The following 13 crystals that contain aluminium were calculated with AM05 in SIESTA 5.4.2, and the table gives their elastic constant C44, volume per atom and Young's modulus.

```
crystal,structure,C44 (GPa),volume per atom (Å³),Young's modulus (GPa)
AlInO3,R3m,102.74,11.1,223.78
LiAlGe,half-Heusler,58.33,17.9,123.76
LiAl,Fd-3m,61.27,15.8,94.41
GaAlSb2,R3m,27.84,29.4,78.18
AlCo,CsCl type,155.03,11.3,300.83
LiAlSn,half-Heusler,41.67,22.0,82.81
AlRh,CsCl type,123.84,13.2,264.49
AlGaIn2Sb4,P-42m,30.44,32.3,60.22
ZnAl4Cu,I422,46.70,15.1,142.25
AlNi,R-3m,72.42,12.2,184.84
GaAlSb2,P-4m2,39.46,29.3,78.67
LiAlSi,half-Heusler,61.08,17.3,131.23
GaAlAs2,R3m,36.99,23.3,104.78
```

Crystals with a higher Young's modulus tend to have a smaller volume per atom, though not in every case. A counterexample is LiAlGe against LiAl: its Young's modulus is higher (123.76 GPa against 94.41 GPa), but its volume per atom of 17.9 Å³ is larger than the 15.8 Å³ of LiAl. AlCo has the highest Young's modulus in this set (300.83 GPa). The lowest value is that of AlGaIn2Sb4 (60.22 GPa).